# Calculated band gaps of crystals that contain tungsten

The band gaps in this table belong to 10 crystals that contain tungsten and result from calculations with r2SCAN in the unnamed plane-wave code. The column with the mean atomic mass follows from the formula and does not depend on the calculations.

```
crystal,band gap (eV),mean atomic mass (u)
YWH2 (R-3m),0.0,69
WC (Amm2),0.0,98
WSe2 (Fm-3m),0.0,114
Sc7W (P-6m2),0.0,62
WO3 (P6/mmm),1.0,58
WSeS (P-3m1),1.2,98
WSe2 (P-3m1),1.4,114
WS2 (P-3m1),1.4,83
WSe2 (P-6m2),1.5,114
ZnWO4 (P2/c),3.3,52
```

The mean atomic mass and the band gap show no clear relation in this table.